Table of volume per atom and formation energy for crystals of two elements

This table lists the volume per atom and formation energy of 10 crystals of two elements, which I calculated with PBE+D3 in CP2K. The mean atomic mass is not a result of the calculations. It follows directly from each formula.

| crystal | structure | mean atomic mass (u) | volume per atom (Å³) | formation energy (eV/atom) |
|---|---|---|---|---|
| Ag2Se | I4/mmm | 98.2 | 21.60 | -0.01 |
| SiC | NiAs type | 20.0 | 8.37 | 0.49 |
| BaS2 | C2/c | 67.2 | 29.43 | -1.54 |
| SiAs2 | Pa-3 | 59.3 | 18.72 | 0.03 |
| MgAl7 | P-6m2 | 26.6 | 16.72 | 0.03 |
| SiO2 | rutile | 20.0 | 7.98 | -2.67 |
| GeO2 | P6_222 | 34.9 | 16.67 | -1.45 |
| Ge7C | Cm | 65.1 | 20.58 | 0.30 |
| CaSe | rock salt | 59.5 | 26.09 | -2.09 |
| SiC3 | P3m1 | 16.0 | 8.08 | 0.40 |

Of all the crystals here, BaS2 has the largest volume per atom (29.43 Å³) and SiO2 the smallest volume per atom (7.98 Å³). On the whole, a higher mean atomic mass goes with a larger volume per atom in this table. Ag2Se has a higher mean atomic mass than BaS2 (98.2 u against 67.2 u), yet its volume per atom is smaller (21.60 Å³ against 29.43 Å³). I split the table into the 4 crystals that contain silicon and the others. The mean volume per atom is 10.79 Å³ for the first group and 21.85 Å³ for the second.